### Minimum direct gaps for a set of crystals of space group Cm

Here we look at 8 crystals of space group Cm. Their minimum direct gaps were calculated in CP2K with PBE+D3(BJ), and the table below shows the results. Before these calculations, all structures were relaxed with a different method, PBE. The mean atomic mass in the table is not a result of the calculations, since it follows directly from the chemical formula.

```json
[
  {"crystal": "AlGaSbP", "mean atomic mass (u)": 62.36, "minimum direct gap (eV)": 0.469},
  {"crystal": "MgZn4CdO6", "mean atomic mass (u)": 41.19, "minimum direct gap (eV)": 0.743},
  {"crystal": "Al3In2As3P2", "mean atomic mass (u)": 59.73, "minimum direct gap (eV)": 1.069},
  {"crystal": "Al8GaInAs10", "mean atomic mass (u)": 57.48, "minimum direct gap (eV)": 1.171},
  {"crystal": "Al8GaInP10", "mean atomic mass (u)": 35.51, "minimum direct gap (eV)": 1.556},
  {"crystal": "Ga3InO6", "mean atomic mass (u)": 42.00, "minimum direct gap (eV)": 1.610},
  {"crystal": "GaAlP2", "mean atomic mass (u)": 39.66, "minimum direct gap (eV)": 1.774},
  {"crystal": "Al5GaP6", "mean atomic mass (u)": 32.54, "minimum direct gap (eV)": 2.031}
]
```

The minimum direct gap ranges from 0.469 eV for AlGaSbP up to 2.031 eV for Al5GaP6. There is a general tendency in the table for the mean atomic mass to decrease as the minimum direct gap increases. You can see an exception in Al8GaInAs10 and MgZn4CdO6: Al8GaInAs10 has the larger minimum direct gap of the two, 1.171 eV compared with 0.743 eV, and still its mean atomic mass (57.48 u) is higher than that of MgZn4CdO6 (41.19 u).